Values of change in volume per atom, substitution energy and distance to the site's neighbours were calculated for 10 point defects in crystals that contain germanium using PET-MAD-S 1.6 in UPET and are tabulated here.

| crystal | crystal structure | defect | change in volume (%) | substitution energy (eV) | mean distance to neighbours (Å) |
|---|---|---|---|---|---|
| SiGe | wurtzite | P-doped, cell of 36 atoms | -0.78 | 0.1 | 2.353 |
| Si3Ge | P-4m2 | Ga-doped, cell of 32 atoms | 0.20 | 0.2 | 2.388 |
| NaAlGe | P4/nmm | Bi-doped, cell of 24 atoms | 4.08 | 0.4 | 2.872 |
| Si4Ge5Sn | Imm2 | P-doped, cell of 30 atoms | -0.86 | 0.3 | 2.364 |
| SiGe3 | P-4m2 | In-doped, cell of 32 atoms | 1.91 | 0.3 | 2.575 |
| Si3Ge5 | R3m | B-doped, cell of 32 atoms | -2.64 | 0.7 | 2.159 |
| Ge | P6_3/mmc | P-doped, cell of 32 atoms | -0.15 | 0.5 | 2.451 |
| W2Si3Ge | Cmmm | Nb-doped, cell of 24 atoms | 0.97 | -0.5 | 2.628 |
| Si2GeC | P3m1 | B-doped, cell of 32 atoms | 1.09 | -0.6 | 2.047 |
| Si4GeSn2C5 | Pm | Bi-doped, cell of 24 atoms | 1.90 | 0.7 | 2.558 |

In this set, the distance to the site's neighbours does not follow the substitution energy in any clear way. All defects are neutral. Their energies refer to atoms exchanged with the pure elements.